**Table of mean nearest-neighbour distance and surface energy for films that contain copper**

Listed below are 18 films that contain copper. For each, the mean nearest-neighbour distance and surface energy were calculated with r2SCAN, using the unnamed plane-wave code.

```
crystal           crystal structure    film  mean nearest-neighbour distance (Å)  surface energy (J/m²)
AlCuAg(100)                    Imm2   4.5 Å                               2.5673                   1.42
Cu2GeS3(010)                   Imm2  16.5 Å                               2.2196                   0.38
ScInCu(11-20)              P6_3/mmc   6.7 Å                               2.7105                   1.48
Ba2YCu3O6(101)               P4/mmm   3.7 Å                               2.0009                   1.00
LaInCu2O4(010)                 C2/m   9.1 Å                               1.9129                   0.71
CuI(110)                zinc blende   6.3 Å                               2.5539                   0.10
Cs2CuAuO2(010)                 C2/m   5.8 Å                               2.1898                   0.22
Cu2GeTeS2(100)                 Imm2   7.8 Å                               2.2800                   0.37
ScIn2Cu3O6(010)                C2/m  14.8 Å                               1.8977                   1.07
Cu3Sb(100)                     Pmmn   4.3 Å                               2.5319                   0.84
ScGaCu2O4(11-20)              P-3m1   7.7 Å                               1.8696                   1.10
NiCu5(100)                     C2/m  18.4 Å                               2.4904                   1.63
Ba2Cu2O3(100)                  C2/m   6.5 Å                               1.9718                   0.55
Ba2Cu3O5(100)                  Cmmm   4.0 Å                               2.0065                   0.82
Al3Cu2(11-20)                 P-3m1   8.2 Å                               2.4714                   1.10
Al2CuAgTe4(100)               I-42m   9.1 Å                               2.5585                   0.79
Cu3Sn(0001)                P6_3/mmc   6.3 Å                               2.6180                   1.09
Cu2GeTe3(010)                  Imm2  12.6 Å                               2.5269                   0.33
```

Knowing the surface energy of a crystal here gives no clear hint about its mean nearest-neighbour distance. The largest mean nearest-neighbour distance in the table belongs to ScInCu(11-20), at 2.7105 Å. The smallest belongs to ScGaCu2O4(11-20), at 1.8696 Å.